Values of defect formation energy and density of states near the Fermi level in point defects in crystals that contain sulfur

Below are 16 point defects in crystals that contain sulfur with their defect formation energy and density of states near the Fermi level, each calculated with PBE+D3(BJ) using GPAW.

| crystal | crystal structure | defect | defect formation energy (eV) | DOS within 0.4 eV of the Fermi level (states/eV per atom) |
|---|---|---|---|---|
| TaWSe2S2 | P-6m2 | Se interstitial, cell of 25 atoms | 2.35 | 0.2 |
| TaNbPdS6 | Cm | H interstitial, cell of 28 atoms | 0.02 | 0.2 |
| TaMo3Te2S6 | P-6m2 | S vacancy (site 2 of 3), cell of 35 atoms | 3.30 | 0.2 |
| TaW2MoS8 | P3m1 | W vacancy (site 2 of 2), cell of 35 atoms | 6.03 | 0.2 |
| VMoSe2S2 | P3m1 | H interstitial, cell of 25 atoms | -0.09 | 0.2 |
| NbMoSe2S2 | P3m1 | O interstitial, −0.8% biaxial strain in the (0001) plane, cell of 25 atoms | -0.78 | 0.2 |
| NbW2MoS8 | P-6m2 | W vacancy, cell of 35 atoms | 6.04 | 0.2 |
| Pt2Se3S | P3m1 | Se-on-S antisite, cell of 24 atoms | 0.09 | 0.2 |
| TaMoSe2S2 | P3m1 | Se-on-S antisite (next to 3 Mo), cell of 24 atoms | 0.41 | 0.4 |
| NbS2 | CdI2 type | H interstitial, +1% biaxial strain in the (0001) plane, cell of 28 atoms | -0.12 | 0.4 |
| Sn2Te2SeS | P3m1 | Te vacancy (site 2 of 2), cell of 23 atoms | 0.61 | 0.4 |
| TiMoS4 | P-6m2 | Ti interstitial, cell of 25 atoms | -2.37 | 0.4 |
| TaS2 | P6_3/mmc | N interstitial, cell of 25 atoms | 1.50 | 0.4 |
| TaMoSe3S | P3m1 | Se vacancy (site 1 of 3), cell of 23 atoms | 3.32 | 0.5 |
| TiMo3Te4S4 | P3m1 | Mo vacancy (next to 3 S and 3 Te), cell of 35 atoms | 3.97 | 0.6 |
| V2TeS3 | P3m1 | S-on-Te antisite, cell of 24 atoms | -1.31 | 0.6 |

In these crystals, the density of states near the Fermi level does not follow the defect formation energy in any clear way. A mean defect formation energy of 4.81 eV holds for the 3 crystals that contain tungsten, against 0.66 eV for the rest. The defect energies apply to neutral defects, with atoms exchanged with the pure elements.